The table below lists the minimum direct gap, electron affinity and surface energy of 11 films with (110) faces, calculated with PBEsol in VASP.

<table>
<tr><th>crystal</th><th>crystal structure</th><th>film</th><th>minimum direct gap (eV)</th><th>electron affinity (eV)</th><th>surface energy (J/m²)</th></tr>
<tr><td>CsLi2Cl3(110)</td><td>Cmcm</td><td>21.9 Å</td><td>5.329</td><td>1.6</td><td>0.093</td></tr>
<tr><td>PtI2(110)</td><td>P2_1/c</td><td>10.3 Å</td><td>0.612</td><td>4.8</td><td>0.237</td></tr>
<tr><td>RbInS2(110)</td><td>I-42d</td><td>7.8 Å</td><td>2.076</td><td>2.8</td><td>0.356</td></tr>
<tr><td>NaCl(110)</td><td>rock salt</td><td>5.9 Å</td><td>4.097</td><td>2.0</td><td>0.371</td></tr>
<tr><td>AgCl(110)</td><td>rock salt</td><td>15.4 Å</td><td>0.843</td><td>4.7</td><td>0.374</td></tr>
<tr><td>HfSnS4(110)</td><td>Imma</td><td>5.1 Å</td><td>1.201</td><td>4.9</td><td>0.439</td></tr>
<tr><td>AlSb(110)</td><td>zinc blende</td><td>17.4 Å</td><td>1.153</td><td>4.3</td><td>0.637</td></tr>
<tr><td>La2YCu3O6(110)</td><td>C2/m</td><td>10.8 Å</td><td>2.285</td><td>1.6</td><td>0.728</td></tr>
<tr><td>Sr2SnO4(110)</td><td>Cmce</td><td>10.4 Å</td><td>2.350</td><td>2.9</td><td>1.226</td></tr>
<tr><td>Ba2YTaO6(110)</td><td>Fm-3m</td><td>6.0 Å</td><td>2.264</td><td>2.8</td><td>1.331</td></tr>
<tr><td>Sc4AlN5(110)</td><td>I4/m</td><td>9.8 Å</td><td>0.878</td><td>2.9</td><td>2.163</td></tr>
</table>

The electron affinity and the minimum direct gap tend to move in opposite directions: where the electron affinity is larger, the minimum direct gap is mostly smaller. Comparing HfSnS4(110) with AgCl(110) gives a counterexample. The electron affinity is larger for HfSnS4(110) (4.9 eV against 4.7 eV), while the minimum direct gap is larger (1.201 eV against 0.843 eV).